# Density and volume per atom across crystals of space group C222

The numbers in this table are calculated, not measured: density and volume per atom for 7 crystals of space group C222, from r2SCAN runs in the unnamed plane-wave code. The mean atomic mass is not a calculated result. It follows directly from the formula.

```
crystal      density (g/cm³)  volume per atom (Å³)  mean atomic mass (u)
Ti2NbSi4Ge2             5.58                 14.76                    50
TiSi2O6                 2.37                 15.57                    22
HfSi2O6                 3.62                 16.84                    37
ZrSi2O6                 2.64                 17.04                    27
Hf2TiO6                 4.05                 22.82                    56
AlIn3Au2Sb6             6.46                 32.05                   125
Sn2Se6C                 3.95                 33.82                    80
```

Of all crystals in the table, AlIn3Au2Sb6 has the highest density (6.46 g/cm³) and TiSi2O6 the lowest density (2.37 g/cm³). On the whole, crystals with a higher density also have a higher mean atomic mass, though not every pair follows this.

Ti2NbSi4Ge2 and Sn2Se6C don't fit this. The density of Ti2NbSi4Ge2 is higher (5.58 g/cm³ vs. 3.95 g/cm³), but its mean atomic mass of 50 u is lower than the 80 u of Sn2Se6C. Sn2Se6C has the heavier atoms, yet it is less dense than Ti2NbSi4Ge2. The reason is that they take up more room, 33.82 Å³ per atom against 14.76 Å³, and density is mean atomic mass divided by volume per atom. Among the crystals, 4 contain oxygen. Their mean density is 3.17 g/cm³, against 5.33 g/cm³ for the remaining ones. Swapping one element for the next one down its group raises the density each time: TiSi2O6 2.37 g/cm³, ZrSi2O6 2.64 g/cm³, HfSi2O6 3.62 g/cm³.